**Computed volume per atom and density of crystals of space group P3m1**

We calculated the volume per atom and density of 11 crystals of space group P3m1 with PBEsol in GPAW 26.7.0. The table gives the values.

```json
[
  {"crystal": "Ga4In2SbAs5", "volume per atom (Å³)": 25.62, "density (g/cm³)": 5.43},
  {"crystal": "HgPtS2", "volume per atom (Å³)": 22.40, "density (g/cm³)": 8.52},
  {"crystal": "CuPdSn2", "volume per atom (Å³)": 18.98, "density (g/cm³)": 8.91},
  {"crystal": "Si5GeSnC5", "volume per atom (Å³)": 12.61, "density (g/cm³)": 4.30},
  {"crystal": "Ga2InSb3", "volume per atom (Å³)": 30.48, "density (g/cm³)": 5.63},
  {"crystal": "AuSbS2", "volume per atom (Å³)": 25.22, "density (g/cm³)": 6.30},
  {"crystal": "Mg2Hg4Te3S3", "volume per atom (Å³)": 28.96, "density (g/cm³)": 6.36},
  {"crystal": "MgSnO2", "volume per atom (Å³)": 15.17, "density (g/cm³)": 4.79},
  {"crystal": "Ag6TeSe5", "volume per atom (Å³)": 24.83, "density (g/cm³)": 6.52},
  {"crystal": "Cd4Hg2SeS5", "volume per atom (Å³)": 25.48, "density (g/cm³)": 5.92},
  {"crystal": "GePb5", "volume per atom (Å³)": 37.57, "density (g/cm³)": 8.17}
]
```

- Of the crystals in the table, CuPdSn2 had the highest density, at 8.91 g/cm³, and Si5GeSnC5 the lowest density, at 4.30 g/cm³.
- Comparing the density with the volume per atom gave no clear pattern for the crystals in the table.
- Density is the mean atomic mass divided by the volume per atom. In the units used here, u and Å³, this ratio times 1.6605 gave the density in g/cm³.